**Calculated density and minimum direct gap of crystals of space group R-3c that contain fluorine**

We calculated the density and minimum direct gap of 6 crystals of space group R-3c that contain fluorine with r2SCAN, using VASP 6.6.1, and collected the results in the table. The mean atomic mass is not a calculated result. It follows directly from the formula.

| crystal | mean atomic mass (u) | density (g/cm³) | minimum direct gap (eV) |
|---|---|---|---|
| KBe2BO3F2 | 17.1 | 2.5 | 7.0 |
| ScF3 | 25.5 | 2.6 | 7.0 |
| AlF3 | 21.0 | 3.3 | 9.1 |
| FeF3 | 28.2 | 3.8 | 2.8 |
| GaF3 | 31.7 | 4.6 | 6.1 |
| InF3 | 43.0 | 4.9 | 5.1 |

Among these crystals, FeF3 has the smallest minimum direct gap (2.8 eV) and AlF3 the largest (9.1 eV). Where the mean atomic mass is higher, the minimum direct gap is usually smaller. One pair that goes against it is AlF3 (mean atomic mass 21.0 u, minimum direct gap 9.1 eV) and KBe2BO3F2 (mean atomic mass 17.1 u, minimum direct gap 7.0 eV). AlF3 has the higher mean atomic mass, yet its minimum direct gap is larger.